The table lists the change in volume per atom, distance to the site's neighbours, substitution energy and maximum atomic spin moment of 10 gallium-doped crystals, which I calculated with PBE in VASP.

```
crystal   crystal structure                      defect  change in volume (%)  mean distance to neighbours (Å)  substitution energy (eV)  max. spin moment of an atom (μB)
TiSi2O6                C222  Ga-doped, cell of 36 atoms                -0.218                             1.83                     6.212                               0.1
Si3GeO8                  C2  Ga-doped, cell of 24 atoms                 2.689                             1.83                     5.690                               0.1
SiO2                 P3_221  Ga-doped, cell of 27 atoms                 3.615                             1.83                     5.611                               0.2
MgZnSe2                 R3m  Ga-doped, cell of 28 atoms                 0.763                             2.61                     1.125                               0.2
CaMnSi               P4/nmm  Ga-doped, cell of 24 atoms                 0.915                             2.51                     0.774                               2.3
BeCo              CsCl type  Ga-doped, cell of 32 atoms                 2.685                             2.34                     0.433                               0.5
Al5CoAg2              P-3m1  Ga-doped, cell of 32 atoms                 0.235                             2.88                     0.079                               0.7
Co3S4                 Fd-3m  Ga-doped, cell of 28 atoms                 3.364                             2.31                    -0.117                               0.7
FeCoNi                 I4mm  Ga-doped, cell of 27 atoms                 0.267                             2.55                    -0.570                               2.6
AlNiCuRu              F-43m  Ga-doped, cell of 32 atoms                 0.701                             2.57                    -0.755                               0.4
```

Taking the 3 crystals that contain oxygen separately, I get a mean maximum atomic spin moment of 0.1 μB. The other crystals average 1.1 μB. Crystals with a larger maximum atomic spin moment mostly have a lower substitution energy. This does not hold for Ga-doped CaMnSi and Ga-doped AlNiCuRu. With 2.3 μB against 0.4 μB, Ga-doped CaMnSi has the larger maximum atomic spin moment, yet its substitution energy is higher: 0.774 eV against -0.755 eV. Each defect is neutral, and its energy assumes that atoms are exchanged with the pure elements.